We report the change in volume per atom, density of states near the Fermi level and distance to the site's neighbours of 16 point defects in crystals that contain tin. All values were obtained from PBE calculations performed with VASP.

| crystal | crystal structure | defect | change in volume (%) | DOS within 0.4 eV of the Fermi level (states/eV per atom) | mean distance to neighbours (Å) |
|---|---|---|---|---|---|
| SiGe2Sn | Pm | 16.7% As | 1.2 | 0.20 | 2.582 |
| Si3GeSn4 | Pm | 12.5% Sb | 1.0 | 0.21 | 2.754 |
| CuAu2Sn3 | P-31m | 8.33% Ga | 0.5 | 0.38 | 2.840 |
| Ti2SnC | P6_3/mmc | 6.25% Ta | 0.3 | 0.52 | 2.164 |
| ScCoSn | Fmmm | 25% Ni | 0.3 | 0.96 | 2.732 |
| CuAu2Pd3Sn6 | P-3m1 | 25% Ga | 0.2 | 0.40 | 2.823 |
| La6SnPb | P4/mmm | 16.7% Ca | 0.1 | 1.22 | 3.585 |
| La3Sn7 | Cmmm | 7.14% In | -0.2 | 0.55 | 3.365 |
| CdSnSb2 | R3m | In-doped, cell of 28 atoms | -0.4 | 0.25 | 2.922 |
| Ge2SnPb2C | P3m1 | 12.5% P | -0.4 | 0.24 | 2.716 |
| Cu3Sn2Bi | P-3m1 | 8.33% As | -0.8 | 0.41 | 2.642 |
| ScSn2 | I4_1/amd | 25% Hf | -0.8 | 0.45 | 3.257 |
| InAg6Sn | P4/mmm | As-doped, cell of 32 atoms | -0.8 | 0.29 | 2.980 |
| Si3Ge3Sn4 | Imm2 | 12.5% Al | -2.2 | 0.11 | 2.591 |
| KAu4Sn2 | I4/mcm | La-doped, cell of 28 atoms | -2.3 | 0.37 | 3.291 |
| Si3Ge2Sn2C3 | P3m1 | P-doped, cell of 30 atoms | -2.8 | 0.19 | 1.863 |

The change in volume per atom ranges from -2.8 % for P-doped Si3Ge2Sn2C3 to 1.2 % for SiGe2Sn with 16.7% As. The density of states near the Fermi level and the change in volume per atom do not appear to be correlated in any systematic way for these crystals.